Here we look at 15 films with (010) faces. Their surface energy and work function, as listed below, are results of calculations with PBE, performed in the unnamed code.

```
crystal            crystal structure    film  surface energy (J/m²)  work function (eV)
NaY2ScS4(010)                   C2/m   5.8 Å                  0.948                 2.7
TiSi(010)                       Cmmm  10.5 Å                  1.176                 3.6
HfNbN2(010)                     C2/m   7.7 Å                  2.394                 4.0
Fe2CoNi(010)                      Cm   6.3 Å                  2.334                 4.3
W2MoN3(010)                       Cm   4.3 Å                  1.933                 4.3
In3Ag2Au3Pd4(010)               Imm2  18.9 Å                  0.930                 4.4
TiNbO4(010)                     Cmmm  13.6 Å                  0.418                 4.4
NiPtSiGe(010)                 P2_1/m   3.6 Å                  0.994                 4.5
NiPdSi2(010)                  P2_1/m   5.1 Å                  1.427                 4.6
SiGe2Pb(010)                      Cm   8.4 Å                  0.647                 4.6
TiVSi4(010)                     Amm2   3.5 Å                  2.010                 4.6
Ni3Te2(010)                   P2_1/m  11.5 Å                  0.745                 4.6
PdPtSiGe(010)                 Pmc2_1  18.5 Å                  1.620                 4.7
NiPtRu2(010)                    C2/m   6.7 Å                  2.388                 4.7
PtSi(010)                       Pnma   3.6 Å                  1.081                 5.0
```

Among these crystals, the surface energy is highest for HfNbN2(010) and lowest for TiNbO4(010), with values of 2.394 J/m² and 0.418 J/m² respectively. We find no clear connection between work function and surface energy among these crystals.